The formation energy, density and mean nearest-neighbour distance of 10 crystals that contain selenium are listed in the table below. All values were calculated with PBE+D3(BJ) in VASP.

| crystal | structure | formation energy (eV/atom) | density (g/cm³) | mean nearest-neighbour distance (Å) |
|---|---|---|---|---|
| AlAsSe2S2 | P-4 | -0.3740 | 3.4 | 2.288 |
| As2Se3 | C2/m | -0.1271 | 5.6 | 2.537 |
| CdSe | P6_3/mmc | -0.4550 | 5.8 | 2.654 |
| GaSe | rock salt | -0.4105 | 6.1 | 2.727 |
| NbSnSe4 | P2/m | -0.5322 | 6.1 | 2.624 |
| Sb6TeSe5 | P3m1 | -0.2072 | 6.3 | 2.884 |
| ScSb3Te5Se | Cm | -0.3759 | 6.4 | 2.864 |
| TiWSe2S2 | Cm | -0.8967 | 6.6 | 2.443 |
| Zr2W2Se5S3 | P3m1 | -0.9238 | 6.9 | 2.549 |
| Nb2W2TeSe7 | P3m1 | -0.6296 | 8.1 | 2.581 |

Across the table, a higher formation energy mostly coincides with a lower density. The tendency does not hold for Sb6TeSe5 and CdSe. With a formation energy of -0.2072 eV/atom, Sb6TeSe5 exceeds CdSe (-0.4550 eV/atom), but its density, 6.3 g/cm³, is higher than that of CdSe, 5.8 g/cm³. Nearly matching formation energies (-0.3740 eV/atom and -0.3759 eV/atom) are found for AlAsSe2S2 and ScSb3Te5Se, yet their densities of 3.4 g/cm³ and 6.4 g/cm³ are clearly distinct.